We calculated the mean nearest-neighbour distance, Young's modulus and Poisson's ratio of 9 crystals that contain scandium. The calculations used SevenNet-l3i5 and were run in SevenNet.

| crystal | mean nearest-neighbour distance (Å) | Young's modulus (GPa) | Poisson's ratio |
|---|---|---|---|
| La3ScO (Pm-3m) | 2.76 | 52.18 | 0.36 |
| ScAlAs2 (P4/mmm) | 2.70 | 79.12 | 0.34 |
| Sc2Hf2O7 (Fd-3m) | 2.10 | 212.76 | 0.29 |
| YScAlBiO6 (R3) | 2.05 | 154.80 | 0.32 |
| Mg3ScGaO6 (R3m) | 1.99 | 150.45 | 0.32 |
| YScTa2O8 (C2) | 1.97 | 156.78 | 0.33 |
| Sc3AlGa4O12 (R3) | 1.96 | 199.72 | 0.32 |
| ScTaO4 (Pnc2) | 1.96 | 177.31 | 0.32 |
| ScAl2GaO6 (R32) | 1.93 | 251.14 | 0.30 |

As a tendency, the Poisson's ratio is lower in crystals whose Young's modulus is higher. YScTa2O8 and Mg3ScGaO6 break the tendency. With 156.78 GPa, YScTa2O8 has a higher Young's modulus than Mg3ScGaO6, which has 150.45 GPa. Yet the Poisson's ratio of YScTa2O8, 0.33, is higher than that of Mg3ScGaO6, 0.32.